We calculated the work function and density of states near the Fermi level of 9 films that contain molybdenum with r2SCAN in VASP. The table gives the values. The calculations started from crystal structures that had been relaxed with LDA.

| crystal | crystal structure | film | work function (eV) | DOS within 0.2 eV of the Fermi level (states/eV per atom) |
|---|---|---|---|---|
| MoO2(001) | P4_2/mnm | 4.0 Å | 3.21 | 0.237 |
| NiMo2B2(010) | Immm | 4.5 Å | 5.02 | 0.274 |
| W3Mo2(100) | C2/m | 19.2 Å | 4.36 | 0.611 |
| W3Mo(010) | Cmmm | 8.9 Å | 4.80 | 0.611 |
| Nb2W3Mo2(100) | C2/m | 14.8 Å | 3.84 | 0.632 |
| NbMoAs2(100) | Imm2 | 8.3 Å | 4.36 | 0.786 |
| Mo2P2O(0001) | R-3m | 6.2 Å | 4.83 | 0.896 |
| W2Mo(110) | Cmme | 3.8 Å | 4.16 | 0.918 |
| TiMo(010) | Cmmm | 4.6 Å | 4.72 | 0.966 |

Within this set, knowing the density of states near the Fermi level of a crystal said little about its work function. The work function ranged from 3.21 eV for MoO2(001) to 5.02 eV for NiMo2B2(010), so these two crystals had the smallest and the largest work function in the set.